### Crystals of space group P-4m2: calculated c-axis lattice thermal conductivity at 300 K and lattice parameter a

We calculated c-axis lattice thermal conductivity at 300 K and lattice parameter a for 13 crystals of space group P-4m2. The method was r2SCAN, and the program was VASP.

```
crystal,c-axis lattice thermal conductivity at 300 K (W/(m K)),a (Å)
In2SbAs,13.5,4.48
Al5GaAs6,36.4,4.01
Al2Ga3InN6,40.2,3.21
ScAl5N6,45.8,3.14
MgCdSe2,6.9,4.28
Ga2AsP,40.0,3.93
Cd2TeSe,4.7,4.50
CdZnS2,12.7,3.96
ScAl2Ga3N6,29.6,3.20
Al5GaSb6,34.1,4.37
Mg2SeS,17.8,4.10
Al5GaP6,35.0,3.87
ScGa5N6,44.1,3.23
```

As a tendency, a larger lattice parameter a goes with a lower c-axis lattice thermal conductivity at 300 K. Ga2AsP and ScAl2Ga3N6 go against the tendency. The lattice parameter a is larger for Ga2AsP, at 3.93 Å against 3.20 Å. Its c-axis lattice thermal conductivity at 300 K is still higher, at 40.0 W/(m K) against 29.6 W/(m K).